The following values of minimum direct gap, ionisation energy and electron affinity were computed for 13 single layers. All calculations were performed with WC in Quantum ESPRESSO. Prior to these calculations, each crystal structure was relaxed with PBEsol.

| crystal | minimum direct gap (eV) | ionisation energy (eV) | electron affinity (eV) |
|---|---|---|---|
| CdGeI6 | 0.4 | 6.017 | 5.65 |
| SnBi2Te4 | 0.9 | 5.096 | 4.39 |
| HfSeS | 1.6 | 5.701 | 5.04 |
| Hf2SnS6 | 1.6 | 6.521 | 5.48 |
| ZrSeS | 1.2 | 5.737 | 5.18 |
| CdGeBr6 | 1.5 | 6.892 | 5.35 |
| GaCl3 | 4.0 | 7.880 | 3.93 |
| YCl3 | 5.1 | 8.340 | 3.28 |
| ZrHf2S6 | 1.2 | 6.340 | 5.25 |
| Ge2SeS | 1.1 | 4.400 | 3.38 |
| BiCl3 | 3.4 | 7.692 | 4.34 |
| Pt3SnSe8 | 1.2 | 5.525 | 4.55 |
| CdGeCl6 | 2.7 | 7.655 | 5.00 |

At one end of the range lies YCl3, whose minimum direct gap of 5.1 eV is the largest in the table. At the other end lies CdGeI6, with 0.4 eV. The ionisation energy and the minimum direct gap are seen to rise together in most cases, so that crystals with a higher ionisation energy tend to show a larger minimum direct gap. Exceptions do occur. For CdGeI6, an ionisation energy of 6.017 eV is found together with a minimum direct gap of 0.4 eV, and for Pt3SnSe8, an ionisation energy of 5.525 eV together with a minimum direct gap of 1.2 eV. Thus CdGeI6 has the higher ionisation energy, but its minimum direct gap is smaller. The same is observed for ZrHf2S6 relative to HfSeS: with 6.340 eV against 5.701 eV, the ionisation energy of ZrHf2S6 is higher, and yet its minimum direct gap is smaller, at 1.2 eV compared with 1.6 eV. Averaged over the 4 crystals that contain chlorine, the minimum direct gap comes to 3.8 eV, against 1.2 eV for the crystals that do not.